Crystals of space group Cm that contain oxygen and their formation energy and band gap

Below are 16 crystals of space group Cm that contain oxygen. The columns give their formation energy and band gap. These values come from PBEsol calculations in Quantum ESPRESSO. The mean atomic mass is a property of the formula. The calculations do not produce it.

```
crystal     formation energy (eV/atom)  band gap (eV)  mean atomic mass (u)
Zn5CdO6                          -1.38            0.4                    45
Zn4CdO5                          -1.36            0.3                    45
MgCd2Hg3O6                       -0.87            0.0                    79
TaVCdO6                          -2.31            2.0                    49
HfSnO4                           -2.59            2.6                    60
Mg4CdO5                          -2.31            1.9                    29
NbVWO8                           -2.39            1.3                    41
MgZn6SnO8                        -1.53            0.0                    41
CoCuSO                           -0.37            0.0                    43
La2ScAlO6                        -3.36            3.1                    45
VW2MoO10                         -2.15            0.0                    48
YAl2InO6                         -2.81            3.0                    35
HfTiO4                           -3.33            3.1                    48
Mg5CdO6                          -2.38            2.1                    27
InBiO3                           -1.35            2.1                    74
CsLiMoO4                         -2.09            4.0                    43
```

- The mean band gap is 0.2 eV for the 3 crystals that contain zinc. It is 1.9 eV for the others.
- Crystals with a larger band gap mostly have a lower formation energy. This is a tendency, not a strict rule.
- Compare InBiO3 with VW2MoO10. The band gap is larger for InBiO3, at 2.1 eV against 0.0 eV. The formation energy of InBiO3, -1.35 eV/atom, is nevertheless higher than that of VW2MoO10, -2.15 eV/atom.
- CsLiMoO4 and NbVWO8 are also an exception. CsLiMoO4 has the larger band gap, with 4.0 eV against 1.3 eV. Yet its formation energy is higher, with -2.09 eV/atom against -2.39 eV/atom.